**Results for crystals of space group P2_1/m that contain arsenic: formation energy and band gap**

This table holds calculated values of formation energy and band gap for 10 crystals of space group P2_1/m that contain arsenic. The calculations used PBE and were run in VASP 6.6.1. Mean atomic masses are taken from the formulas and do not depend on the calculations.

```
crystal,formation energy (eV/atom),mean atomic mass (u),band gap (eV)
LaAsS3,-1.16,62.00,1.36
GeSn2As4,0.16,87.11,0.00
Cs6InAs3,-0.39,113.70,0.52
LaAsTe3,-0.73,119.33,0.00
NbMoAs2,-0.42,84.67,0.00
Ba2Cd2BiAsF2,-1.77,102.67,0.40
LaAsO3,-2.46,52.37,2.66
TaMoAs2,-0.34,106.69,0.00
LaAsSe3,-1.04,90.15,0.63
Mn2Cu2SbAs,0.05,72.27,0.00
```

The formation energy and the band gap tend to move in opposite directions. Where the formation energy is higher, the band gap is mostly smaller. An exception appears between Cs6InAs3 (formation energy −0.39 eV/atom, band gap 0.52 eV) and LaAsTe3 (formation energy −0.73 eV/atom, band gap 0.00 eV). The formation energy is higher for Cs6InAs3, but its band gap is larger. Crystals that contain lanthanum (4 in the table) reach a mean band gap of 1.16 eV, compared with 0.15 eV for the rest.